# Density and volume per atom for a set of crystals of space group R-3m

Here we list density and volume per atom for 12 crystals of space group R-3m. The calculations used LDA and were run in VASP. The mean atomic mass is not a calculated result. It follows from the formula.

| crystal | density (g/cm³) | volume per atom (Å³) | mean atomic mass (u) |
|---|---|---|---|
| Bi2Te3 | 8.1 | 32.74 | 160.15 |
| Y | 4.9 | 30.03 | 88.91 |
| Bi4Se3 | 8.8 | 28.80 | 153.26 |
| GeSb2Te4 | 6.9 | 28.33 | 118.08 |
| SnPbSe2 | 7.5 | 26.66 | 120.96 |
| Y2Rh3Ge | 9.2 | 16.85 | 93.20 |
| CaC2 | 2.2 | 15.85 | 21.37 |
| In2Ni3S2 | 7.4 | 15.13 | 67.12 |
| GeCN2 | 3.8 | 12.45 | 28.16 |
| CoPd | 11.1 | 12.39 | 82.68 |
| SnO2 | 6.9 | 12.07 | 50.24 |
| B | 2.6 | 6.99 | 10.81 |

As a rule of thumb, a higher density comes with a higher mean atomic mass in this table. Some crystals do not follow it. Compare CoPd and SnPbSe2. CoPd has the higher density, 11.1 g/cm³ against 7.5 g/cm³. But its mean atomic mass is lower, 82.68 u against 120.96 u. The density of SnPbSe2 is lower than that of CoPd, even with heavier atoms. This comes from the space they take up. The volume per atom is 26.66 Å³ for SnPbSe2 and 12.39 Å³ for CoPd.